The formation energy, refractive index, maximum zone-centre phonon frequency without LO shift and static permittivity of crystals that contain tin

The table below lists the formation energy, refractive index, maximum zone-centre phonon frequency without LO shift and static permittivity of 8 crystals that contain tin, all calculated with r2SCAN+D3(BJ)-ATM in the unnamed plane-wave code.

| crystal | structure | formation energy (eV/atom) | long-wavelength refractive index | max. phonon at Γ, no LO shift (cm⁻¹) | static relative permittivity |
|---|---|---|---|---|---|
| SiGeSn2O8 | I-4m2 | -2.0312 | 1.95 | 976 | 14 |
| Hf2SiSnO8 | I-4m2 | -2.9998 | 2.00 | 959 | 38 |
| Sr2HfSnO6 | Fm-3m | -3.0994 | 1.97 | 860 | 56 |
| TiSnO4 | I-4m2 | -2.5442 | 2.20 | 787 | 47 |
| Zn2SiSnO6 | R3 | -2.0278 | 2.01 | 780 | 17 |
| SnO2 | Pbcn | -1.9008 | 2.05 | 750 | 12 |
| Cs2SnF6 | Fm-3m | -3.0212 | 1.44 | 560 | 5 |
| MgCdSn2P4 | I-4 | -0.2918 | 3.03 | 370 | 12 |

In this set, MgCdSn2P4 stands at the top in formation energy, with -0.2918 eV/atom, and Sr2HfSnO6 at the bottom, with -3.0994 eV/atom. The formation energy and the refractive index tend to rise together: most crystals with a higher formation energy also have a higher refractive index. A case that does not fit is that of SiGeSn2O8 and Hf2SiSnO8. The formation energy is -2.0312 eV/atom for SiGeSn2O8 and -2.9998 eV/atom for Hf2SiSnO8, and the refractive index is 1.95 and 2.00, so the crystal with the higher formation energy here has the lower refractive index.